Calculations with PET-MAD-S 1.6 in UPET gave mean nearest-neighbour distance and surface energy for 10 films that contain rubidium, as tabulated below.

| crystal | crystal structure | film | mean nearest-neighbour distance (Å) | surface energy (J/m²) |
|---|---|---|---|---|
| Cs2RbI3(110) | I4/mmm | 15.1 Å | 3.746 | 0.10 |
| RbBr(001) | rock salt | 6.8 Å | 3.404 | 0.13 |
| Rb2BrCl(110) | P4/mmm | 11.6 Å | 3.404 | 0.20 |
| Cs2RbKS6(010) | Cm | 15.3 Å | 2.571 | 0.26 |
| Rb2NiTe2(010) | Immm | 16.3 Å | 2.944 | 0.43 |
| RbLiS(100) | P4/nmm | 10.9 Å | 2.695 | 0.43 |
| Rb2AgPdF6(100) | I4/mmm | 12.2 Å | 2.209 | 0.45 |
| RbNaLi2O2(100) | Pmn2_1 | 3.4 Å | 2.017 | 0.50 |
| CsRbPt3S4(110) | Fmm2 | 8.3 Å | 2.551 | 0.88 |
| Rb2PtS2(100) | Immm | 5.5 Å | 2.657 | 0.94 |

Of all entries, Cs2RbI3(110) shows the largest mean nearest-neighbour distance and RbNaLi2O2(100) the smallest: 3.746 Å against 2.017 Å. Mean nearest-neighbour distance generally runs against surface energy: crystals whose surface energy is higher mostly have a smaller mean nearest-neighbour distance. Rb2PtS2(100) and Rb2AgPdF6(100) do not fit this pattern. Surface energy is higher for Rb2PtS2(100) (0.94 J/m² against 0.45 J/m²), while its mean nearest-neighbour distance is larger (2.657 Å against 2.209 Å).